For 11 crystals of the CsCl type, the table gives the maximum atomic spin moment, density of states near the Fermi level and degree of spin polarisation near the Fermi level as calculated in FLEUR at the LDA (VWN) level. These calculations start from structures relaxed with PBEsol. Mean atomic masses need no calculation of the kind above. They are read off the chemical formula.

| crystal | max. spin moment of an atom (μB) | mean atomic mass (u) | DOS within 0.2 eV of the Fermi level (states/eV per atom) | degree of spin polarisation (%) |
|---|---|---|---|---|
| BeCo | 0.39 | 33.97 | 0.9 | 45.61 |
| MnAl | 1.78 | 40.96 | 1.1 | 82.82 |
| AlFe | 0.68 | 41.41 | 1.1 | 65.23 |
| TiCu | 0.47 | 55.71 | 1.3 | 5.81 |
| FeNi | 2.62 | 57.27 | 1.6 | 83.35 |
| CoNi | 1.63 | 58.81 | 1.8 | 78.67 |
| MnZn | 2.69 | 60.16 | 0.6 | 63.25 |
| TiAg | 0.63 | 77.87 | 1.3 | 1.03 |
| DyMg | 4.68 | 93.40 | 8.5 | 85.79 |
| ErMg | 2.35 | 95.78 | 6.0 | 85.09 |
| FePt | 2.96 | 125.46 | 1.5 | 82.27 |

The maximum atomic spin moment and the degree of spin polarisation near the Fermi level tend to rise together: a larger maximum atomic spin moment usually comes with a higher degree of spin polarisation near the Fermi level. The tendency does not hold for MnZn and MnAl. Although MnZn has a larger maximum atomic spin moment (2.69 μB against 1.78 μB), its degree of spin polarisation near the Fermi level of 63.25 % is lower than the 82.82 % of MnAl.